### Table of band gap and formation energy for crystals of 5 elements

Below are the band gap and formation energy of 10 crystals of 5 elements, all calculated with PBEsol in Quantum ESPRESSO 7.5.

| crystal | structure | band gap (eV) | formation energy (eV/atom) |
|---|---|---|---|
| Al3GaInB3N8 | Pm | 2.32 | -0.8614 |
| SrTiSnPbO6 | P4/mmm | 1.80 | -2.3360 |
| BaSrVGaO6 | F-43m | 1.55 | -2.6029 |
| TiZn3NiSiO8 | R3m | 1.20 | -1.9465 |
| Y2ScAl2GaN6 | C2 | 1.00 | -1.2630 |
| Sc4Al2GaInN8 | Cmmm | 0.80 | -1.2959 |
| AlGaInBP4 | Cm | 0.46 | -0.2106 |
| NiPd2PtSi2Ge2 | Pm | 0.00 | -0.5422 |
| Ga4In4TeSe6S | Amm2 | 0.00 | -0.4451 |
| ZrTi2VSi2Ge2 | Pmmm | 0.00 | -0.4838 |

A mean band gap of 1.52 eV holds for the 3 crystals that contain oxygen, compared with 0.65 eV for the others. Crystals with a higher formation energy mostly have a smaller band gap, though not in every case. Al3GaInB3N8 and TiZn3NiSiO8 go the other way. The formation energy is -0.8614 eV/atom for Al3GaInB3N8 and -1.9465 eV/atom for TiZn3NiSiO8, so higher for Al3GaInB3N8, but the band gap of Al3GaInB3N8 is larger, 2.32 eV against 1.20 eV.